The table below lists the net spin moments per atom of 7 crystals of space group Amm2, calculated with PBE in VASP 6.6.1. Unlike the other columns, the mean atomic mass is not obtained from the calculations but from the composition.

```
crystal    mean atomic mass (u)  net moment per atom (μB)
Hf5Co9As7                  92.7                     0.367
Fe8Te6SeS                  82.7                     0.934
TaVCr2Co2                  75.6                     0.000
Ni11SbAs2                  65.5                     0.000
Fe3CoNiPd                  65.3                     1.771
VMn3Mo2C4                  45.6                     0.000
Fe4O3F5                    30.5                     0.037
```

Ni11SbAs2 and Fe3CoNiPd have nearly the same mean atomic mass (65.5 u and 65.3 u) but clearly different values of the net spin moment per atom (0.000 μB and 1.771 μB). For these crystals, knowing the mean atomic mass gives little indication of the net spin moment per atom.